The table below lists the density, minimum direct gap and mean nearest-neighbour distance of 18 crystals that contain sulfur, calculated with revTPSS in VASP.

\begin{tabular}{lrrrr}
\hline
crystal & structure & density (g/cm³) & minimum direct gap (eV) & mean nearest-neighbour distance (Å) \\
\hline
MgCdSeS & P3m1 & 3.9 & 1.9 & 2.5139 \\
NaLaS2 & R-3m & 3.7 & 3.0 & 2.9195 \\
AlAgS2 & I-42d & 3.9 & 2.1 & 2.3378 \\
Zn2Hg2SnS5 & Imm2 & 5.7 & 1.1 & 2.4440 \\
GePbTeS & R3m & 6.8 & 0.5 & 2.8632 \\
Zn2Hg2PbS5 & Imm2 & 6.1 & 1.3 & 2.4492 \\
SrS & rock salt & 3.6 & 3.0 & 3.0236 \\
La2CdS4 & spinel & 4.2 & 1.2 & 2.7012 \\
Ga2CS & P3m1 & 4.7 & 1.4 & 2.0716 \\
Pb4TeSeS2 & P2/m & 7.9 & 0.2 & 3.0139 \\
Na3TaS4 & I-43m & 3.5 & 2.3 & 2.5273 \\
WS3 & P4/ncc & 4.5 & 1.0 & 2.2159 \\
Sr4SeS3 & Pm-3m & 3.8 & 2.5 & 3.0534 \\
Sc3BePS4 & P-43m & 2.9 & 1.4 & 2.2955 \\
Y2GaInS6 & P-6m2 & 3.9 & 0.6 & 2.5305 \\
LaScB2S6 & R-3 & 3.0 & 2.2 & 2.0064 \\
LiAgB2S4 & I-4 & 3.6 & 2.5 & 2.0777 \\
TiPbSO2 & Amm2 & 6.8 & 1.0 & 2.1553 \\
\hline
\end{tabular}

- Taking only the 4 crystals that contain lead gave a mean minimum direct gap of 0.8 eV. The other crystals averaged 1.9 eV.
- On the whole, the minimum direct gap tended to be smaller where the density was higher.
- Comparing Sr4SeS3 with Sc3BePS4 gave an exception. Sr4SeS3 had a higher density, 3.8 g/cm³ against 2.9 g/cm³, and still a minimum direct gap that was larger, 2.5 eV against 1.4 eV.